This table holds 12 point defects in crystals that contain tellurium. The distance to the site's neighbours and change in volume per atom shown for each were calculated with r2SCAN in the unnamed plane-wave code.

```
crystal     crystal structure                      defect  mean distance to neighbours (Å)  change in volume (%)
CdTe              zinc blende  Pd-doped, cell of 32 atoms                            2.650                 -1.72
BaYAgTe3                 Cmcm  As-doped, cell of 36 atoms                            2.777                 -0.96
Zn2TeSe                 P-4m2  As-doped, cell of 32 atoms                            2.407                 -0.35
Sn3Te2Se                P-3m1  As-doped, cell of 24 atoms                            2.944                 -1.36
Zr5Te4                   I4/m  Hf-doped, cell of 27 atoms                            2.993                 -0.34
Cu2HgSiTe4              I-42m  Ag-doped, cell of 40 atoms                            2.777                 -0.69
AgInTe2                 I-42d  Pb-doped, cell of 32 atoms                            3.005                  1.30
Cu2HgSnTe4              I-42m  Zn-doped, cell of 32 atoms                            2.691                 -1.30
Bi2TeO2                I4/mmm  Se-doped, cell of 25 atoms                            3.712                 -1.54
Ga2Ag2TeS3                 C2   P-doped, cell of 32 atoms                            2.371                 -0.05
Ge4Te3S                    Cm                    12.5% Ga                            2.541                 -0.77
ZnAg2SiTe4                I-4   I-doped, cell of 40 atoms                            2.921                  1.19
```

The largest distance to the site's neighbours in the table belongs to Se-doped Bi2TeO2 (3.712 Å), the smallest to P-doped Ga2Ag2TeS3 (2.371 Å). Among these crystals, knowing the distance to the site's neighbours tells me little about the change in volume per atom. Compare As-doped Sn3Te2Se and I-doped ZnAg2SiTe4: almost equal in distance to the site's neighbours, at 2.944 Å and 2.921 Å, yet far apart in change in volume per atom, at -1.36 % and 1.19 %.